# Computed lattice parameter c and density of states near the Fermi level for crystals of space group Cmmm that contain nitrogen

This table covers 10 crystals of space group Cmmm that contain nitrogen. The lattice parameter c and density of states near the Fermi level shown for each were computed with r2SCAN+SOC, and the runs were done in the unnamed code.

```
crystal   c (Å)  DOS within 0.2 eV of the Fermi level (states/eV per atom)
Hf2TiN   3.1259                                                       0.58
ZrMo3N4  3.3840                                                       0.55
Hf2NbN   3.0865                                                       0.46
ZrTi3N4  3.0668                                                       0.43
ZrHf2N   3.1974                                                       0.42
ZrHfN    3.2737                                                       0.41
Hf2TaN   3.0712                                                       0.39
Ti4CN3   3.0050                                                       0.36
Zr4CN3   3.2651                                                       0.29
Hf4CN3   3.2182                                                       0.26
```

In this table, ZrMo3N4 has the largest lattice parameter c, at 3.3840 Å, and Ti4CN3 the smallest, at 3.0050 Å. We see no clear trend linking the lattice parameter c to the density of states near the Fermi level in this set.